### Computed band gap and formation energy of crystals that contain tellurium

The following table collects the calculated band gap and formation energy of 12 crystals that contain tellurium. The calculations were carried out in VASP at the PBE level. The column of mean atomic masses does not derive from the calculations. It follows from the composition given by the formula.

```
crystal            band gap (eV)  mean atomic mass (u)  formation energy (eV/atom)
LaTe (NiAs type)           0.000                 133.3                     -1.5187
HgPbTeSe (P3m1)            0.000                 153.6                     -0.2485
Cd3Te2S (P-3m1)            0.000                 104.1                     -0.3130
ZnCdTeSe (I-4m2)           0.261                  96.1                     -0.5276
K2MnTe2 (Ibam)             0.855                  77.7                     -0.7641
Mg3Zn3TeS5 (P3m1)          0.473                  46.4                     -1.0107
Mg3Cd3Te5Se (Cm)           1.340                  93.9                     -0.6966
AlCuTe2 (R-3m)             0.000                  86.4                     -0.1415
AlGaTe3 (C2/m)             0.000                  95.9                     -0.2778
Li3TaTe4O12 (P1)           3.053                  45.2                     -1.5989
TiSnAs2Te2 (Imm2)          0.000                  95.3                     -0.2544
Zn4TeSe3 (P-43m)           0.945                  78.3                     -0.6289
```

The formation energy ranges from -1.5989 eV/atom for Li3TaTe4O12 to -0.1415 eV/atom for AlCuTe2. Crystals with a higher formation energy tend to have a smaller band gap. Of Zn4TeSe3 and LaTe, it is Zn4TeSe3 that has the higher formation energy (-0.6289 eV/atom, against -1.5187 eV/atom for LaTe). Its band gap, however, is larger: 0.945 eV against 0.000 eV.